All values below come from HSE06 calculations in VASP 6.6.1 and give the ionisation energy, minimum direct gap and surface energy of 7 films with (10-10) faces.

\begin{tabular}{lrrrrr}
\hline
crystal & crystal structure & film & ionisation energy (eV) & minimum direct gap (eV) & surface energy (J/m²) \\
\hline
GaSiO3(10-10) & P-31m & 8.1 Å & 8.2 & 4.570 & 1.255 \\
AlCuO2(10-10) & P6\_3/mmc & 12.3 Å & 5.5 & 3.640 & 0.949 \\
MgZn3Cd2S6(10-10) & P31m & 11.7 Å & 6.9 & 3.364 & 0.348 \\
CsIBr2(10-10) & R-3m & 14.8 Å & 6.6 & 3.005 & 0.070 \\
In2S3(10-10) & R-3c & 7.6 Å & 7.1 & 2.554 & 0.206 \\
Mg3N2(10-10) & P6\_3/mmc & 12.0 Å & 3.9 & 1.253 & 1.400 \\
ScGaN2(10-10) & R-3m & 4.5 Å & 3.3 & 0.799 & 2.362 \\
\hline
\end{tabular}

Sorting by ionisation energy roughly sorts by minimum direct gap too: the higher the ionisation energy, the larger the minimum direct gap, on the whole. Compare In2S3(10-10) with AlCuO2(10-10): the ionisation energy of In2S3(10-10) is higher at 7.1 eV (against 5.5 eV), but its minimum direct gap of 2.554 eV is smaller than the 3.640 eV of AlCuO2(10-10).